### Calculated Young's modulus, Poisson's ratio and formation energy for a set of crystals that contain gold

Listed below are 15 crystals that contain gold together with their Young's modulus, Poisson's ratio and formation energy. These quantities were computed with PBEsol, and the calculations were run in the unnamed plane-wave code. It should be recognized that such calculations cannot determine whether every crystal listed can actually be prepared. Several are known only from theory.

| crystal | structure | Young's modulus (GPa) | Poisson's ratio | formation energy (eV/atom) |
|---|---|---|---|---|
| Sr2Au2AsP | P-6m2 | 99 | 0.257 | -0.936 |
| Y3Zn2Au | P4/mmm | 93 | 0.290 | -0.536 |
| SrCaAu4O8 | I-4 | 123 | 0.311 | -1.169 |
| ScAuC | P6_3mc | 140 | 0.324 | 0.077 |
| V5Au | Cmmm | 204 | 0.333 | -0.048 |
| In2Cu2Au | P3m1 | 101 | 0.341 | -0.086 |
| Cu7Au | Fm-3m | 156 | 0.346 | 0.001 |
| CaCuAuSn2 | P2/m | 63 | 0.350 | -0.433 |
| CoCuAuSn | Pmmm | 139 | 0.359 | 0.032 |
| InAg2Au | P-6m2 | 73 | 0.383 | 0.016 |
| InAuSn | half-Heusler | 47 | 0.395 | -0.209 |
| InCuAu2 | P-6m2 | 50 | 0.430 | 0.034 |
| NaAuO | Cmme | 19 | 0.433 | -0.719 |
| In2AuSb3 | Imm2 | 18 | 0.435 | 0.052 |
| ZrAu7Pt | Imm2 | 64 | 0.439 | -0.219 |

Among the crystals in the table, ZrAu7Pt has the highest Poisson's ratio, at 0.439, and Sr2Au2AsP has the lowest Poisson's ratio, at 0.257. In general, the Young's modulus tends to be lower where the Poisson's ratio is higher. Cu7Au and Sr2Au2AsP do not follow the tendency. The Poisson's ratio is 0.346 for Cu7Au and 0.257 for Sr2Au2AsP, so higher for Cu7Au, while the Young's modulus of Cu7Au (156 GPa) is higher than that of Sr2Au2AsP (99 GPa). On average, the Poisson's ratio is 0.397 for the 5 crystals that contain indium and 0.344 for the others. Cu7Au and CaCuAuSn2 have nearly the same Poisson's ratio, 0.346 and 0.350, yet their Young's moduli differ clearly, at 156 GPa and 63 GPa.